## Calculated maximum shift of a host atom and outward shift of the neighbours of point defects in crystals that contain sulfur

The table lists the maximum shift of a host atom and outward shift of the neighbours of 11 point defects in crystals that contain sulfur, calculated with PET-OMat-S in UPET.

```
crystal	crystal structure	defect	max. shift of a host atom (Å)	mean outward shift of neighbours (Å)
Co3Sn2S2	R-3m	Sn-on-Co antisite, cell of 28 atoms	0.3	0.331
Sn3TeSeS	P3m1	Sn vacancy (next to 3 S and 3 Se), cell of 23 atoms	0.3	0.202
Cd2SeS	R-3m	Se vacancy, cell of 27 atoms	0.2	0.189
Ge2TeSe2S	–	Te-on-S antisite, sheet, cell of 36 atoms	0.6	0.187
Cr2HgS4	spinel	Cr vacancy, cell of 27 atoms	0.2	0.129
MgZn3Se2S2	Amm2	Se-on-Mg antisite, cell of 32 atoms	0.2	0.098
ReMoTe2S2	Imm2	S vacancy (next to 2 Mo and 1 Re), cell of 23 atoms	0.1	-0.028
Zn2BeS3	P3m1	Zn vacancy (site 1 of 2), cell of 23 atoms	0.1	-0.073
BaC2S2N2	C2/c	C vacancy, cell of 27 atoms	1.2	-0.079
MgGeCS	Pmm2	S vacancy, cell of 31 atoms	0.3	-0.097
Cd2HgS3	P3m1	S vacancy (next to 4 Cd), −1% biaxial strain in the (0001) plane, cell of 23 atoms	0.7	-0.246
```

A comparison of the maximum shift of a host atom and outward shift of the neighbours columns reveals no consistent trend. The mean outward shift of the neighbours is 0.169 Å for the 4 crystals that contain selenium and -0.009 Å for all other crystals in the table.